# Crystals that contain copper: density and mean nearest-neighbour distance

This table holds calculated values of the density and mean nearest-neighbour distance for 13 crystals that contain copper. The calculations were done in VASP at the PBEsol level. The mean atomic mass is not a calculated result. It follows directly from the chemical formula.

| crystal | structure | mean atomic mass (u) | density (g/cm³) | mean nearest-neighbour distance (Å) |
|---|---|---|---|---|
| ScGa2In3Cu6O12 | P-31m | 45.9 | 6.06 | 1.8997 |
| KCu6AgO4 | R-3m | 49.4 | 5.44 | 1.9065 |
| SrCuO2 | Cmcm | 45.8 | 5.39 | 2.0301 |
| ZnCuN | half-Heusler | 47.6 | 7.35 | 2.1884 |
| Ca2CuCl2O2 | I4/mmm | 35.2 | 3.75 | 2.3066 |
| AlCuAs2P2 | C2 | 50.4 | 4.52 | 2.3261 |
| In4Cu4SeS7 | Imm2 | 63.6 | 4.98 | 2.3401 |
| Co4Ni5Cu3 | Pmm2 | 60.0 | 9.37 | 2.4469 |
| Co3Cu2Pd | P3m1 | 68.4 | 9.82 | 2.4756 |
| NiCu3 | Pmm2 | 62.3 | 9.35 | 2.4774 |
| TaCu5RhMo | Cm | 87.2 | 11.11 | 2.5468 |
| Cu2Ag3Pt2 | I4/mmm | 120.1 | 13.67 | 2.6475 |
| K3Na3Cu6As4 | Cm | 54.2 | 4.17 | 2.6755 |

- There is a general tendency for the mean nearest-neighbour distance to be larger in crystals whose mean atomic mass is higher.
- Not every pair follows this. Although Co3Cu2Pd has a higher mean atomic mass than K3Na3Cu6As4 (68.4 u against 54.2 u), its mean nearest-neighbour distance is smaller (2.4756 Å against 2.6755 Å).
- Among these crystals, K3Na3Cu6As4 has the largest mean nearest-neighbour distance, at 2.6755 Å, and ScGa2In3Cu6O12 the smallest mean nearest-neighbour distance, at 1.8997 Å.